The table below lists the gap between filled and empty levels and maximum atomic spin moment of 13 point defects in crystals that contain barium, all calculated with PBE in CP2K.

| crystal | crystal structure | defect | gap between filled and empty levels (eV) | max. spin moment of an atom (μB) |
|---|---|---|---|---|
| BaClF | P4/nmm | Ba vacancy, cell of 23 atoms | 0.00 | 0.000 |
| Ba2I2O | Ibam | 25% Te | 0.23 | 0.803 |
| Ba2SrTi3O9 | Pm | 5.56% N | 0.13 | 0.877 |
| Ba2SnS4 | P2_1/c | As-doped, cell of 28 atoms | 0.61 | 0.785 |
| Ba2NaCu2AgO4 | P-1 | Pb-doped, cell of 30 atoms | 0.49 | 0.660 |
| Ba2HfTiO6 | Amm2 | N-doped, cell of 40 atoms | 0.90 | 0.871 |
| Ba2ZrTiO6 | Fm-3m | 16.7% N | 0.00 | 0.890 |
| BaTiTe2H2 | Pmm2 | H vacancy (2-fold site), +0.75% biaxial strain in the (100) plane, cell of 23 atoms | 0.00 | 0.691 |
| BaCl2 | Pnma | Cl vacancy (12-fold site), cell of 23 atoms | 0.39 | 0.278 |
| Ba2TiSnO6 | Fm-3m | Fe-doped, cell of 40 atoms | 0.00 | 3.379 |
| Ba3Hf2SnO9 | P-3m1 | Ba vacancy (site 2 of 2), cell of 29 atoms | 0.00 | 0.275 |
| BaTiO3 | R3m | 16.7% N | 0.00 | 0.904 |
| Ba2ZrSnO6 | P4/mmm | F interstitial, cell of 31 atoms | 1.22 | 0.571 |

The gap between filled and empty levels and the maximum atomic spin moment do not seem to follow each other here in any clear way.